Crystals of space group P-3m1 that contain nitrogen: elastic constant C44 and lattice parameter a

Below are 12 crystals of space group P-3m1 that contain nitrogen. For each, elastic constant C44 and lattice parameter a were computed with PET-OMAD-S in UPET.

\begin{tabular}{lrr}
\hline
crystal & C44 (GPa) & a (Å) \\
\hline
ScInN2 & 102.9 & 3.2288 \\
ZrTiMo4N6 & 241.9 & 2.8629 \\
YSc2N3 & 148.3 & 3.2525 \\
W3Mo5N8 & 221.9 & 2.8358 \\
HfMoCN & 166.0 & 3.0141 \\
Zr2NbC2N & 182.9 & 3.2228 \\
Ti2MoN3 & 157.5 & 2.9453 \\
YGa2N3 & 80.3 & 3.1785 \\
HfTi2C2N & 193.6 & 3.0967 \\
SrZn2N2 & 86.5 & 3.5038 \\
Y4AlGaN6 & 73.4 & 3.3043 \\
Zr2VN3 & 181.8 & 3.1457 \\
\hline
\end{tabular}

Crystals with a higher elastic constant C44 tend to have a smaller lattice parameter a. Exceptions exist. Take YSc2N3: its elastic constant C44, 148.3 GPa, is higher than that of YGa2N3, 80.3 GPa. Yet its lattice parameter a, 3.2525 Å, is larger than that of YGa2N3, 3.1785 Å. Zr2NbC2N and Ti2MoN3 are another exception. Zr2NbC2N has the higher elastic constant C44, 182.9 GPa against 157.5 GPa. Yet its lattice parameter a is larger, 3.2228 Å against 2.9453 Å. The 4 crystals that contain molybdenum have a mean lattice parameter a of 2.9145 Å. The others average 3.2416 Å. The lattice parameter a of SrZn2N2 is the largest here, at 3.5038 Å. That of W3Mo5N8 is the smallest, at 2.8358 Å.